Listed below are 10 crystals of two elements, each with its density of states near the Fermi level and Fermi velocity as calculated with PBE+D2 in Quantum ESPRESSO. The crystal structures had been relaxed with PBE before these calculations.

```
crystal,structure,DOS within 0.2 eV of the Fermi level (states/eV per atom),mean Fermi velocity (×10⁵ m/s)
MoN,rock salt,0.86,5.9
AlCo,CsCl type,0.44,3.0
ZnNi,P4/mmm,0.31,7.3
CuRh,Pmma,1.44,2.4
Si3C,R3m,0.18,6.5
MoN,zinc blende,1.08,3.7
MnSi,zinc blende,0.62,4.8
ZrGa3,I4/mmm,0.29,7.2
YTe,NiAs type,0.74,3.6
MoN,WC type,0.56,6.1
```

Across the table, the density of states near the Fermi level is highest for CuRh (1.44 states/eV per atom) and lowest for Si3C (0.18 states/eV per atom). Broadly, the Fermi velocity and the density of states near the Fermi level move in opposite directions, with some exceptions. An exception appears with MoN (rock salt) and AlCo. Although MoN (rock salt) has the higher Fermi velocity (5.9 ×10⁵ m/s against 3.0 ×10⁵ m/s), its density of states near the Fermi level of 0.86 states/eV per atom is higher than the 0.44 states/eV per atom of AlCo.